### Minimum direct gaps for a set of crystals of space group P6_3/mmc

For 12 crystals of space group P6_3/mmc, we calculated the minimum direct gaps with HSE06 as implemented in VASP 6.6.1. All structures were first relaxed with rev-vdW-DF2, a method other than the one used here. Unlike the other columns, the mean atomic mass was not calculated but taken from the formula.

| crystal | mean atomic mass (u) | minimum direct gap (eV) |
|---|---|---|
| C | 12.01 | 6.321 |
| BN | 12.41 | 4.826 |
| AlN | 20.49 | 3.879 |
| AlB2N3 | 15.10 | 3.651 |
| GaN | 41.87 | 2.870 |
| WS2 | 82.65 | 2.289 |
| MoSe2 | 84.63 | 1.879 |
| SiC | 20.05 | 1.594 |
| MoTe2 | 117.05 | 1.502 |
| WTe2 | 146.35 | 1.462 |
| GaTe | 98.66 | 1.175 |
| GeC | 42.32 | 1.140 |

There is a tendency for the mean atomic mass to be lower where the minimum direct gap is larger. The tendency does not hold for MoTe2 and GeC. Although MoTe2 has a larger minimum direct gap, 1.502 eV compared with 1.140 eV, its mean atomic mass of 117.05 u is higher than the 42.32 u of GeC.

The largest minimum direct gap in the table belongs to C, at 6.321 eV, and the smallest minimum direct gap to GeC, at 1.140 eV. In the series BN 4.826 eV, AlN 3.879 eV, GaN 2.870 eV, one element moves down a group of the periodic table, and the minimum direct gap falls at each step. The mean minimum direct gap is 1.380 eV among the 3 crystals that contain tellurium and 3.161 eV among the others.